For each of the 10 crystals of two elements below, the density of states near the Fermi level, mean nearest-neighbour distance and bulk modulus were calculated with r2SCAN, using the unnamed code.

```
crystal,structure,DOS within 0.2 eV of the Fermi level (states/eV per atom),mean nearest-neighbour distance (Å),bulk modulus (GPa)
MoP2,C2/m,0.224,2.3912,186
ThN,rock salt,0.473,2.5848,186
Ti4W5,P-3m1,1.176,2.6092,198
TaW3,P4_2/mmc,0.624,2.6233,285
AgPt3,Cu3Au type,0.854,2.8062,222
ZnAl7,P4/mmm,0.335,2.8094,92
Pt2Bi3,P6_3/mmc,0.456,2.8573,103
TaNb6,I4/mmm,1.473,2.8584,179
ZrAl3,Cu3Au type,0.424,2.8884,111
MgAg2,cubic Laves,0.386,2.8922,79
```

The bulk modulus and the mean nearest-neighbour distance tend to move in opposite directions across the table. TaW3 and MoP2 run against this trend. The mean nearest-neighbour distance of TaW3 is larger (2.6233 Å versus 2.3912 Å), while its bulk modulus is higher (285 GPa versus 186 GPa). The bulk modulus ranges from 79 GPa for MgAg2 to 285 GPa for TaW3.